### Maximum zone-centre phonon frequency without LO shift, minimum optical phonon frequency and volume per atom in crystals that contain barium, calculated values

Listed below are 21 crystals that contain barium with their maximum zone-centre phonon frequency without LO shift, minimum optical phonon frequency and volume per atom, all calculated in MACE 0.3.16 with MACE-MPA-0.

| crystal | max. phonon at Γ, no LO shift (cm⁻¹) | min. optical phonon at Γ (cm⁻¹) | volume per atom (Å³) |
|---|---|---|---|
| BaHfAl2O6 (Imm2) | 746.19 | -179 | 11.309 |
| BaNaNbSnO6 (F-43m) | 780.89 | -67 | 13.745 |
| BaHfAl2O6 (P2_1/m) | 882.60 | -176 | 14.264 |
| Ba3VRhO7 (I4mm) | 559.24 | -250 | 14.772 |
| BaWP2O8 (C2/m) | 1101.64 | 38 | 15.031 |
| BaZr2SnO6 (P4/mmm) | 729.44 | -151 | 15.076 |
| Ba2YTaO6 (C2/m) | 769.97 | 22 | 15.564 |
| BaCu3O4 (Cmmm) | 519.83 | 100 | 15.636 |
| Ba2ScAl3O8 (P3) | 931.00 | -39 | 16.367 |
| Ba2CdGeO5 (Pmm2) | 742.59 | -298 | 17.576 |
| Ba2HgGeO5 (Pmm2) | 737.93 | -293 | 18.061 |
| BaSrSnPbO6 (P3m1) | 564.94 | -132 | 19.412 |
| Ba2CdHgO4 (P4/mmm) | 595.32 | -64 | 21.352 |
| Ba2ZrTiSe6 (Fm-3m) | 245.53 | -76 | 27.626 |
| Ba2ZrHfAs4 (P4mm) | 262.24 | 39 | 31.402 |
| BaPbP (P-6m2) | 150.34 | -28 | 31.973 |
| K2BaS2 (P-3m1) | 191.30 | 77 | 33.295 |
| BaCa2PbS (P4/mmm) | 235.08 | -62 | 36.026 |
| Cs2Ba2Br3Cl3 (P-4m2) | 210.59 | -31 | 47.038 |
| Ba2Sr7 (P-3m1) | 96.43 | 31 | 56.016 |
| CsBaI2Cl (P4/mmm) | 205.44 | -33 | 56.866 |

As a rule, the volume per atom is smaller where the maximum zone-centre phonon frequency without LO shift is higher, with some exceptions. Ba2ScAl3O8 runs against this: its maximum zone-centre phonon frequency without LO shift is higher than that of Ba3VRhO7 (931.00 cm⁻¹ against 559.24 cm⁻¹), yet its volume per atom is larger (16.367 Å³ against 14.772 Å³). A further exception: BaWP2O8 has a higher maximum zone-centre phonon frequency without LO shift than BaHfAl2O6 (Imm2) (1101.64 cm⁻¹ against 746.19 cm⁻¹), while the volume per atom of BaWP2O8 (15.031 Å³) is larger than that of BaHfAl2O6 (Imm2) (11.309 Å³). At 56.866 Å³, the volume per atom of CsBaI2Cl is the largest in the table. That of BaHfAl2O6 (Imm2), at 11.309 Å³, is the smallest.

Negative entries in the phonon table stand for imaginary frequencies. An imaginary frequency indicates that the structure, as given, is not stable.